## Comparison of point defects in crystals that contain silicon by maximum shift of a host atom, maximum gap near the Fermi level and outward shift of the neighbours

We calculated the maximum shift of a host atom, maximum gap near the Fermi level and outward shift of the neighbours of 7 point defects in crystals that contain silicon with PBEsol in VASP 6.6.1 and list the results below.

| crystal | crystal structure | defect | max. shift of a host atom (Å) | max. gap near the Fermi level (eV) | mean outward shift of neighbours (Å) |
|---|---|---|---|---|---|
| SiO2 | C2/c | O vacancy (site 2 of 3), cell of 35 atoms | 0.6 | 5.4 | -0.3 |
| In2Si2O7 | C2/m | Si vacancy, cell of 32 atoms | 0.4 | 1.3 | -0.1 |
| Hf2SiGeO8 | I-4 | O vacancy (next to 1 Ge), cell of 23 atoms | 0.3 | 3.1 | -0.3 |
| Si2GeN4 | Cc | N vacancy (site 1 of 4), cell of 27 atoms | 0.3 | 1.1 | -0.1 |
| Si5CN8 | I-4 | Si-on-C antisite, cell of 56 atoms | 0.2 | 2.5 | 0.2 |
| SnSiO4 | Cmmm | Sn-on-Si antisite, cell of 24 atoms | 0.2 | 2.2 | 0.2 |
| SiC | R3m | C vacancy (site 4 of 5), cell of 39 atoms | 0.1 | 0.6 | 0.0 |

Crystals with a larger outward shift of the neighbours tend to have a smaller maximum shift of a host atom. One departure from this trend concerns the Si vacancy in In2Si2O7 and the O vacancy in Hf2SiGeO8. Although the outward shift of the neighbours of the Si vacancy in In2Si2O7 is larger (-0.1 Å versus -0.3 Å), its maximum shift of a host atom is larger (0.4 Å versus 0.3 Å). At the top of the maximum shift of a host atom scale stands the O vacancy in SiO2 with 0.6 Å, at the bottom the C vacancy in SiC with 0.1 Å.